# Band gaps across crystals of space group R-3m that contain sulfur

Ran 6 crystals of space group R-3m that contain sulfur in VASP with r2SCAN. The table lists the resulting band gaps. Note on geometry. Relaxed earlier with LDA, a different method. The mean atomic mass column comes from the formula, not from the calculations.

| crystal | mean atomic mass (u) | band gap (eV) |
|---|---|---|
| NaLuS2 | 65.52 | 2.7 |
| NaErS2 | 63.59 | 1.4 |
| NaGdS2 | 61.09 | 2.2 |
| NaSmS2 | 59.37 | 0.0 |
| SiSn3S8 | 53.39 | 1.1 |
| NaTiS2 | 33.74 | 0.0 |

Band gap and mean atomic mass tend to rise together here. There are exceptions. Compare NaGdS2 and NaErS2. NaGdS2 has the larger band gap, 2.2 eV against 1.4 eV. But its mean atomic mass is lower, 61.09 u against 63.59 u.